# Calculated volume per atom, band gap and density for crystals of two elements

Below you'll find 10 crystals of two elements with their volume per atom, band gap and density. These are calculated values. The method was r2SCAN+D3(BJ)-ATM, run in the unnamed code.

| crystal | volume per atom (Å³) | band gap (eV) | density (g/cm³) |
|---|---|---|---|
| ZrSe2 (CdI2 type) | 25.768 | 0.65 | 5.35 |
| SrGe2 (P6/mmm) | 25.218 | 0.00 | 5.11 |
| AlN (wurtzite) | 10.332 | 4.94 | 3.29 |
| Hf3N4 (I-43d) | 15.279 | 2.23 | 9.18 |
| HfO2 (P4_2/nmc) | 11.031 | 5.27 | 10.56 |
| NbW (P4/nmm) | 16.681 | 0.00 | 13.77 |
| WSe2 (P6_3/mmc) | 20.818 | 1.17 | 9.09 |
| InS (P6_3/mmc) | 26.650 | 1.28 | 4.58 |
| Ta2O5 (C2/c) | 11.888 | 3.69 | 8.82 |
| InSe (R3m) | 29.752 | 0.84 | 5.41 |

Crystals with a larger band gap mostly have a smaller volume per atom. It is a tendency, not a strict rule. InS is one case that doesn't fit. Its band gap of 1.28 eV is larger than the 0.00 eV of NbW. Its volume per atom of 26.650 Å³ is larger than the 16.681 Å³ of NbW.